Overview of crystals that contain phosphorus with calculated band gaps

We calculate the band gaps of 11 crystals that contain phosphorus with WC, using SIESTA 5.4.2, and collect the values in the table below. A relaxation with PBE precedes these calculations and supplies the crystal structures. The calculations do not produce the mean atomic mass. It comes directly from the chemical formula.

```
crystal        structure  band gap (eV)  mean atomic mass (u)
Ga2InAs2P           P3m1          0.000                  72.5
Nb2BiPS4           P-3m1          0.000                  69.3
Ta4Nb4As3P5           Pm          0.000                  92.2
Hf5P5O2             C2/m          0.000                  89.9
NaPH6               R-3m          0.276                   7.5
LaZnPO            P4/nmm          0.677                  62.8
LiBeP             P4/nmm          1.114                  15.6
Al2Ga3P5             R3m          1.417                  41.8
Al2Ga2InP5            Cm          1.455                  46.3
GaAlP2               R3m          1.475                  39.7
AlP          zinc blende          1.483                  29.0
```

A higher mean atomic mass tends to go with a smaller band gap in this table. The tendency does not hold between Al2Ga2InP5 and NaPH6: the mean atomic mass is 46.3 u for Al2Ga2InP5 and 7.5 u for NaPH6, but the band gap is 1.455 eV for Al2Ga2InP5 and 0.276 eV for NaPH6, so Al2Ga2InP5 has the larger band gap. Among the 4 crystals that contain aluminium, the mean band gap is 1.458 eV, against 0.295 eV for all other entries.

Calculations of this kind do not show whether all of these crystals can be made, and some of them exist only on paper.